The table covers 7 crystals that contain aluminium. Its columns give the elastic constant C11 and mean nearest-neighbour distance, as calculated with MACE-MPA-0 in MACE.

| crystal | C11 (GPa) | mean nearest-neighbour distance (Å) |
|---|---|---|
| Mn3Al5Cu3Hg (P4mm) | 159 | 2.589 |
| AlFe6Ge2 (P-62m) | 192 | 2.464 |
| Ti3AlCo4 (Im-3m) | 216 | 2.547 |
| ZnAl4CdO8 (F-43m) | 231 | 1.953 |
| Ti4Al2CO (P-3m1) | 250 | 2.277 |
| GaAlN2 (P3m1) | 322 | 1.922 |
| Al3GaO6 (R3) | 424 | 1.884 |

Most crystals with a larger mean nearest-neighbour distance show a lower elastic constant C11. Ti3AlCo4 and AlFe6Ge2 are an exception. Ti3AlCo4 has the larger mean nearest-neighbour distance (2.547 Å against 2.464 Å). Yet its elastic constant C11 is higher, at 216 GPa against 192 GPa.